### Point defects in crystals that contain nitrogen and their maximum shift of a host atom, outward shift of the neighbours and defect formation energy

The calculations used MACE-MPA-0+D3(BJ) in MACE and cover 13 point defects in crystals that contain nitrogen. For each, the table gives the maximum shift of a host atom, outward shift of the neighbours and defect formation energy.

<table>
<tr><th>crystal</th><th>crystal structure</th><th>defect</th><th>max. shift of a host atom (Å)</th><th>mean outward shift of neighbours (Å)</th><th>defect formation energy (eV)</th></tr>
<tr><td>YScAlN3</td><td>P3m1</td><td>Y-on-Sc antisite, cell of 24 atoms</td><td>0.08</td><td>0.1</td><td>1.0</td></tr>
<tr><td>GaInN2</td><td>P3m1</td><td>N vacancy (next to 1 Ga and 3 In), cell of 35 atoms</td><td>0.23</td><td>-0.1</td><td>1.2</td></tr>
<tr><td>Zr4BrN4Cl3</td><td>–</td><td>Cl vacancy (site 1 of 2), sheet, cell of 35 atoms</td><td>0.13</td><td>0.1</td><td>3.3</td></tr>
<tr><td>LiH2N</td><td>I-4</td><td>Li vacancy (13-fold site), cell of 31 atoms</td><td>0.50</td><td>-0.1</td><td>2.2</td></tr>
<tr><td>Sc4InN5</td><td>I4/m</td><td>Sc vacancy, cell of 29 atoms</td><td>0.15</td><td>0.1</td><td>8.3</td></tr>
<tr><td>Ge2SiN4</td><td>R3m</td><td>Ge vacancy (6-fold site), cell of 27 atoms</td><td>0.16</td><td>0.1</td><td>7.1</td></tr>
<tr><td>Ga6PN5</td><td>Cm</td><td>N vacancy (site 2 of 5), cell of 23 atoms</td><td>0.38</td><td>-0.1</td><td>2.8</td></tr>
<tr><td>Si2GeN4</td><td>P2_1/m</td><td>N vacancy (site 4 of 4), cell of 27 atoms</td><td>0.16</td><td>-0.1</td><td>4.9</td></tr>
<tr><td>ZnAl6SiN8</td><td>Pm</td><td>N vacancy (site 6 of 6), cell of 31 atoms</td><td>0.16</td><td>-0.1</td><td>5.7</td></tr>
<tr><td>Zn4Si3GeN8</td><td>P1</td><td>Si vacancy (site 2 of 3), cell of 31 atoms</td><td>0.25</td><td>0.2</td><td>11.1</td></tr>
<tr><td>YGaIn2N4</td><td>Cm</td><td>Ga vacancy, cell of 31 atoms</td><td>0.89</td><td>0.3</td><td>4.8</td></tr>
<tr><td>Si2Ge3SnN8</td><td>Pm</td><td>N vacancy (site 4 of 8), cell of 27 atoms</td><td>0.40</td><td>-0.1</td><td>3.4</td></tr>
<tr><td>SiGeN2O</td><td>Cc</td><td>Si-on-Ge antisite, cell of 30 atoms</td><td>0.19</td><td>-0.1</td><td>-2.7</td></tr>
</table>

The outward shift of the neighbours does not follow the maximum shift of a host atom in any clear way here. The maximum shift of a host atom is largest for the Ga vacancy in YGaIn2N4 and smallest for the Y-on-Sc antisite in YScAlN3.